### Crystals that contain silver: density and volume per atom

This table lists the density and volume per atom of 12 crystals that contain silver. All values were calculated with PBE in the unnamed code. Keep in mind that PBE usually overestimates volumes slightly. The densities are therefore a little too low.

| crystal | density (g/cm³) | volume per atom (Å³) |
|---|---|---|
| Rb5AgSe3 (P-62m) | 3.3 | 42.6 |
| Na2CuAgI4 (P-42m) | 3.9 | 38.2 |
| Ga4FeAgSe8 (C2) | 5.1 | 25.2 |
| Y6ZnAg (P-6m2) | 5.3 | 27.5 |
| InCd2AgSe4 (Cm) | 5.4 | 29.4 |
| AgNbO3 (Fd-3m) | 5.7 | 14.5 |
| LaAgO2 (P6_3/mmc) | 5.9 | 19.7 |
| InAgO2 (R-3m) | 6.9 | 15.3 |
| Ag2PtF6 (P-3m1) | 6.9 | 14.0 |
| Ti2CuAg (P4mm) | 7.0 | 15.8 |
| Cd3Ni2Ag2Sn3 (Pm) | 8.3 | 20.5 |
| VNiAg (Imm2) | 8.7 | 13.8 |

The volume per atom and the density mostly move in opposite directions: a larger volume per atom usually comes with a lower density. Cd3Ni2Ag2Sn3 and AgNbO3 go against this tendency. Cd3Ni2Ag2Sn3 has the larger volume per atom of the two (20.5 Å³ against 14.5 Å³), yet its density (8.3 g/cm³) is higher than that of AgNbO3 (5.7 g/cm³). Cd3Ni2Ag2Sn3 has the larger volume per atom, yet it is denser than AgNbO3. The reason is that its atoms are heavier on average: 103 u against 50 u. The 3 crystals that contain selenium have a mean volume per atom of 32.4 Å³. The others have a mean of 19.9 Å³. Rb5AgSe3 has the largest volume per atom in the table, at 42.6 Å³. The smallest volume per atom belongs to VNiAg, at 13.8 Å³.